We used GPAW 26.7.0 with PBEsol to calculate the mean nearest-neighbour distance, surface energy and work function of 16 films with (110) faces, and the table summarizes what came out.

| crystal | crystal structure | film | mean nearest-neighbour distance (Å) | surface energy (J/m²) | work function (eV) |
|---|---|---|---|---|---|
| NbMo(110) | CsCl type | 11.3 Å | 2.72 | 2.865 | 4.54 |
| NbP(110) | I4_1md | 12.9 Å | 2.48 | 2.519 | 3.98 |
| InAuSn2(110) | P4/mmm | 9.7 Å | 2.99 | 0.453 | 4.23 |
| Mn2ZnAl(110) | P4/mmm | 3.8 Å | 2.56 | 2.061 | 4.45 |
| NaBi(110) | P4/mmm | 9.6 Å | 3.25 | 0.319 | 3.14 |
| LiZn(110) | CsCl type | 6.4 Å | 2.56 | 0.822 | 3.66 |
| MnInNi2(110) | Heusler | 6.3 Å | 2.50 | 1.619 | 4.68 |
| TaC(110) | rock salt | 12.6 Å | 2.17 | 3.620 | 4.14 |
| RuSi(110) | CsCl type | 4.1 Å | 2.46 | 2.094 | 4.86 |
| Ti2AlMo(110) | Heusler | 4.4 Å | 2.58 | 2.283 | 4.26 |
| CaB6(110) | Pm-3m | 14.6 Å | 1.85 | 3.115 | 5.14 |
| YAl(110) | CsCl type | 12.6 Å | 3.07 | 1.260 | 3.55 |
| Fe2CoPd(110) | P4/mmm | 5.7 Å | 2.44 | 2.354 | 4.88 |
| Ta(110) | bcc | 16.3 Å | 2.80 | 2.614 | 4.83 |
| FeNiB(110) | Fmmm | 7.1 Å | 2.04 | 2.755 | 4.64 |
| Li(110) | fcc | 7.6 Å | 3.04 | 0.546 | 3.00 |

The mean nearest-neighbour distance and the surface energy broadly move in opposite directions: a larger mean nearest-neighbour distance usually comes with a lower surface energy. NbMo(110) and RuSi(110) go against this tendency: with a mean nearest-neighbour distance of 2.72 Å, NbMo(110) exceeds RuSi(110) (2.46 Å) in this respect, yet its surface energy, 2.865 J/m², is higher than that of RuSi(110), 2.094 J/m². Of all the crystals listed, NaBi(110) has the largest mean nearest-neighbour distance (3.25 Å) and CaB6(110) the smallest (1.85 Å).